### A table of substitution energy, change in volume per atom and density of states near the Fermi level for tin-doped crystals

We start with 8 tin-doped crystals. Their substitution energy, change in volume per atom and density of states near the Fermi level were calculated with PBEsol in the unnamed code, and the table shows the results.

```json
[
  {"crystal": "PtGe", "crystal structure": "Pnma", "defect": "Sn-doped, cell of 32 atoms", "substitution energy (eV)": 0.12, "change in volume (%)": 1.246, "DOS within 0.4 eV of the Fermi level (states/eV per atom)": 0.3},
  {"crystal": "Ti5Se4", "crystal structure": "I4/m", "defect": "Sn-doped, cell of 27 atoms", "substitution energy (eV)": 3.04, "change in volume (%)": 2.613, "DOS within 0.4 eV of the Fermi level (states/eV per atom)": 0.7},
  {"crystal": "Al2CoAg", "crystal structure": "P4/mmm", "defect": "Sn-doped, cell of 32 atoms", "substitution energy (eV)": 1.31, "change in volume (%)": 1.926, "DOS within 0.4 eV of the Fermi level (states/eV per atom)": 0.4},
  {"crystal": "LaMgGa", "crystal structure": "P-62m", "defect": "Sn-doped, cell of 27 atoms", "substitution energy (eV)": -0.41, "change in volume (%)": 0.152, "DOS within 0.4 eV of the Fermi level (states/eV per atom)": 0.6},
  {"crystal": "In2SbAs", "crystal structure": "R3m", "defect": "Sn-doped, cell of 28 atoms", "substitution energy (eV)": 0.71, "change in volume (%)": -0.137, "DOS within 0.4 eV of the Fermi level (states/eV per atom)": 0.1},
  {"crystal": "MnCo2Si", "crystal structure": "Heusler", "defect": "Sn-doped, cell of 32 atoms", "substitution energy (eV)": 1.84, "change in volume (%)": 2.485, "DOS within 0.4 eV of the Fermi level (states/eV per atom)": 0.4},
  {"crystal": "Si4GeC3", "crystal structure": "Amm2", "defect": "Sn-doped, cell of 32 atoms", "substitution energy (eV)": 2.08, "change in volume (%)": 1.555, "DOS within 0.4 eV of the Fermi level (states/eV per atom)": 0.1},
  {"crystal": "Zr2TaNb5N5", "crystal structure": "Pmm2", "defect": "Sn-doped, cell of 26 atoms", "substitution energy (eV)": 3.89, "change in volume (%)": 1.618, "DOS within 0.4 eV of the Fermi level (states/eV per atom)": 0.6}
]
```

At one end of the range is Sn-doped Ti5Se4, whose change in volume per atom is largest in the table at 2.613 %, and at the other end is Sn-doped In2SbAs, whose change in volume per atom is smallest, at -0.137 %. If you sort the table by substitution energy, you will find that a higher substitution energy generally means a larger change in volume per atom. Not every pair follows this pattern. Compare Sn-doped Si4GeC3 and Sn-doped Al2CoAg: Sn-doped Si4GeC3 has the higher substitution energy, 2.08 eV to 1.31 eV, and still its change in volume per atom, 1.555 %, is smaller than the 1.926 % of Sn-doped Al2CoAg.

All defects considered here are neutral, and their energies refer to atoms exchanged with the pure elements.